# Calculated band gap and linear thermal expansion coefficient at 300 K for crystals of three elements

For 6 crystals of three elements we calculated band gap and linear thermal expansion coefficient at 300 K with PBEsol, using VASP, and collected the results in the table.

| crystal | structure | band gap (eV) | linear thermal expansion at 300 K (×10⁻⁶/K) |
|---|---|---|---|
| GaIn3N4 | Cm | 0.0 | 4 |
| Ni3IrSi8 | Pm-3m | 0.0 | 8 |
| TiRu6W | P4/mmm | 0.0 | 8 |
| Sr2NCl | R-3m | 1.8 | 16 |
| K8Se3S | Pm-3m | 2.1 | 27 |
| Sr3CaF8 | Pm-3m | 6.8 | 19 |

The band gap and the linear thermal expansion coefficient at 300 K tend to rise together: a larger band gap usually comes with a larger linear thermal expansion coefficient at 300 K. Sr3CaF8 and K8Se3S go against this. The band gap is 6.8 eV for Sr3CaF8 and 2.1 eV for K8Se3S, while the linear thermal expansion coefficient at 300 K is 19 ×10⁻⁶/K for Sr3CaF8 and 27 ×10⁻⁶/K for K8Se3S, so Sr3CaF8 has the smaller linear thermal expansion coefficient at 300 K despite its larger band gap.